### Table of bulk modulus and volume per atom for crystals of three elements

The values below are calculated, not measured. They give the bulk modulus and volume per atom of 9 crystals of three elements, from PET-MAD-S 1.6 runs in UPET. The mean atomic mass comes from the formula alone, not from the calculations.

```
crystal    structure  mean atomic mass (u)  bulk modulus (GPa)  volume per atom (Å³)
Ge7SnPb4          Cm                 121.3                  48                 29.98
TiZnI6           R-3                 109.3                  25                 33.80
Pd8PI            P-4                 100.9                 120                 16.36
TiTaCu6         Pmm2                  76.3                 156                 12.82
Si3Ge4Sn3        R3m                  73.1                  60                 25.47
Nb2AsN            Pc                  68.7                 141                 15.34
HfSiC2         P-4m2                  57.6                 170                 12.85
Mg5Cd3S8       P-42m                  44.7                  59                 23.63
NaZrAl4           Pm                  37.0                  67                 19.08
```

The volume per atom and the bulk modulus tend to move in opposite ways. A larger volume per atom usually comes with a lower bulk modulus. Mg5Cd3S8 and Si3Ge4Sn3 are a counterexample. With 25.47 Å³ against 23.63 Å³, Si3Ge4Sn3 has the larger volume per atom. But its bulk modulus is higher: 60 GPa, against 59 GPa for Mg5Cd3S8. Of all crystals here, HfSiC2 has the highest bulk modulus. Its value is 170 GPa. The lowest bulk modulus belongs to TiZnI6, with 25 GPa.